The table we put together listed the Drude plasma energy, elastic constant C11, bulk modulus and shear modulus of 11 crystals of space group I-4m2, all calculated with PBEsol in the unnamed plane-wave code.

```
crystal    Drude plasma energy (eV)  C11 (GPa)  bulk modulus (GPa)  shear modulus (GPa)
Cu2AgRu                        2.86      194.7                 180                   38
Zr2Mo2CN                       3.08      371.5                 184                   81
NbVC                           3.36      405.2                 204                   72
TiNbAl2                        3.82      193.1                 136                   68
TiAgRu2                        3.83      283.6                 226                   92
TiCu2Ag                        3.89      173.8                 147                   44
TaAl2Ru                        4.20      247.4                 189                   64
TiPtRuSi2                      4.39      300.5                 200                   70
TiGaAgRu                       4.49      207.3                 177                   34
CoCuRhMo                       4.58      347.0                 260                   93
InNiAu2                        6.29      174.2                 155                   28
```

Here shear modulus did not follow Drude plasma energy in either direction in any clear way.